# Crystals of three elements compared by elastic constant C11 and basal-plane product of resistivity and mean free path

The table below lists the elastic constant C11 and basal-plane product of resistivity and mean free path of 18 crystals of three elements, all calculated with PBEsol in the unnamed code.

```
crystal   structure  C11 (GPa)  basal-plane product of resistivity and mean free path (×10⁻¹⁶ Ω m²)
NbAlC2         P3m1      295.2                                                               30.529
Ta2AlCu      P4/mmm      321.2                                                                8.144
TaNbSi         P3m1      218.4                                                               11.253
Sc2GaAg      P4/mmm      161.3                                                               11.298
Al3CoCu        P3m1      244.9                                                               12.952
In2CuAu       P-3m1       97.3                                                                8.393
HfW2C3        P-3m1      593.1                                                                8.614
Al3CuRu2     P4/mmm      294.8                                                               10.391
HfMoSi4      P4/mmm      288.4                                                               12.520
Mo2SiP        P-6m2      328.1                                                               12.862
InPd2Sb       P-6m2      140.5                                                                8.181
In3NiAg        P3m1      122.6                                                               14.821
PdPtGe        I-4m2      226.3                                                               17.598
Zr2Hf2O      P4/mmm      213.9                                                               10.706
Ta2VMo3      P4/mmm      404.2                                                                6.431
NbCo2Rh      P4/mmm      416.6                                                                9.313
AlCuPt2        P3m1      323.2                                                                9.066
ZrTiC2       P4/mmm      467.7                                                               26.820
```

- The elastic constant C11 ranges from 97.3 GPa for In2CuAu up to 593.1 GPa for HfW2C3.
- Knowing the elastic constant C11 of a crystal here tells you little about its basal-plane product of resistivity and mean free path.
- NbAlC2 and Al3CuRu2 are almost twins in elastic constant C11 (295.2 GPa and 294.8 GPa) but not in basal-plane product of resistivity and mean free path, where they reach 30.529 ×10⁻¹⁶ Ω m² and 10.391 ×10⁻¹⁶ Ω m².
- On average, the elastic constant C11 is 120.1 GPa for the 3 crystals that contain indium and 319.8 GPa for the rest.